### Films with (110) faces: density of states near the Fermi level and work function

This entry covers 10 films with (110) faces. Their density of states near the Fermi level and work function were calculated with PBE, using VASP.

```
crystal	crystal structure	film	DOS within 0.2 eV of the Fermi level (states/eV per atom)	work function (eV)
Ti2N(110)	I4_1/amd	4.4 Å	1.31	3.28
Ti2AlCu(110)	Pmmm	9.3 Å	1.18	4.29
VNiPt(110)	Imm2	8.7 Å	1.18	5.00
YSc2Cu3(110)	–	7 Å, Sc at the surface	1.09	3.45
NbW6(110)	C2/m	4.4 Å	1.06	4.52
ZrHfZn2(110)	P4mm	8.7 Å	0.88	3.81
AlNiCu(110)	half-Heusler	5.9 Å	0.36	4.43
InAu(110)	P4/mmm	13.4 Å	0.36	4.29
ZrHfN2(110)	P4/mmm	11.4 Å	0.33	2.30
LiGe(110)	I4_1/a	3.5 Å	0.31	3.50
```

Of all entries, Ti2N(110) shows the highest density of states near the Fermi level (1.31 states/eV per atom). The lowest density of states near the Fermi level belongs to LiGe(110) (0.31 states/eV per atom). No clear link between work function and density of states near the Fermi level appears here. YSc2Cu3(110) and LiGe(110) are close in work function: 3.45 eV and 3.50 eV. In density of states near the Fermi level they are far apart: 1.09 states/eV per atom and 0.31 states/eV per atom.